### Crystals of space group Immm, calculated minimum direct gaps

Using GPAW 26.7.0 with HSE06@PBE, we computed the minimum direct gaps of 8 crystals of space group Immm. The table gives the values. The crystal structures had been relaxed with PBE before these calculations. The mean atomic mass needed no calculation beyond the formula.

```
crystal        mean atomic mass (u)  minimum direct gap (eV)
SiGe2SnO8                     35.00                     3.43
CsO                           74.45                     3.29
Lu2In3N5                      76.44                     1.21
NaO                           19.49                     4.08
Mg3Zn2O5                      28.37                     4.55
Na4AgCl5                      37.71                     4.56
HfSiGe2O8                     39.99                     3.77
ZrHf2Si4SnO16                 38.97                     4.03
```

The minimum direct gap ranged from 1.21 eV for Lu2In3N5 to 4.56 eV for Na4AgCl5. There was a general trend in the table for the mean atomic mass to be lower when the minimum direct gap was larger. Comparing Na4AgCl5 with NaO gave an exception. Na4AgCl5 had a larger minimum direct gap, 4.56 eV against 4.08 eV, and still a mean atomic mass that was higher, 37.71 u against 19.49 u.